# Net spin moment per atom, density of states near the Fermi level and degree of spin polarisation near the Fermi level of crystals of space group P2/m

Here we list net spin moment per atom, density of states near the Fermi level and degree of spin polarisation near the Fermi level for 11 crystals of space group P2/m. The calculations used r2SCAN and were run in the unnamed code. The structures used here come from an earlier relaxation with PBEsol.

| crystal | net moment per atom (μB) | DOS within 0.2 eV of the Fermi level (states/eV per atom) | degree of spin polarisation (%) |
|---|---|---|---|
| MnFe5 | 2.032 | 0.55 | 23 |
| Co8PdRu | 1.587 | 0.79 | 54 |
| Cr3FeAs4 | 1.266 | 0.44 | 28 |
| Co2Cu | 1.227 | 0.66 | 60 |
| Cr3MoAs4 | 1.151 | 0.52 | 27 |
| Co3Ni4Pt | 1.114 | 0.86 | 68 |
| Co3Ni4Pd | 1.107 | 0.87 | 69 |
| Co3Ni4Cu | 1.035 | 0.86 | 68 |
| AlCo3Ni4 | 0.904 | 0.88 | 63 |
| CoCu | 0.886 | 0.54 | 50 |
| FeNiP4 | 0.101 | 0.14 | 16 |

In this table, the net spin moment per atom says little about the degree of spin polarisation near the Fermi level. Among these crystals, the net spin moment per atom of MnFe5 is largest, at 2.032 μB. The net spin moment per atom of FeNiP4 is smallest, at 0.101 μB. Of the crystals listed, 5 contain nickel. On average their net spin moment per atom is 0.852 μB. The other crystals average 1.358 μB.